This table gives the work function and surface energy for 8 films that contain nickel. The values come from calculations with PBE, done in GPAW.

| crystal | crystal structure | film | work function (eV) | surface energy (J/m²) |
|---|---|---|---|---|
| CoNi2Si6(100) | I4/mmm | 3.8 Å | 4.5 | 1.411 |
| Ni4Pt3(100) | C2/m | 16.0 Å | 5.2 | 2.027 |
| NiCu3(110) | Pmmm | 4.1 Å | 4.9 | 1.453 |
| AlNi2Sb(110) | Pmm2 | 7.2 Å | 4.4 | 0.618 |
| VCo2NiSi2(100) | Pmn2_1 | 5.4 Å | 4.7 | 2.287 |
| Ni2Cu5(100) | C2/m | 11.9 Å | 4.6 | 1.864 |
| VNiPt(110) | Imm2 | 6.5 Å | 5.0 | 1.983 |
| Al3Ni(111) | Cu3Au type | 13.3 Å | 4.0 | 0.606 |

Of all crystals in the table, Ni4Pt3(100) has the largest work function, at 5.2 eV. The smallest work function belongs to Al3Ni(111), at 4.0 eV. As a tendency, the work function is larger in crystals whose surface energy is higher. This does not hold for every pair. Compare VCo2NiSi2(100) with VNiPt(110). The surface energy is higher for VCo2NiSi2(100) (2.287 J/m²) than for VNiPt(110) (1.983 J/m²). Still, the work function of VCo2NiSi2(100) is smaller, at 4.7 eV against 5.0 eV.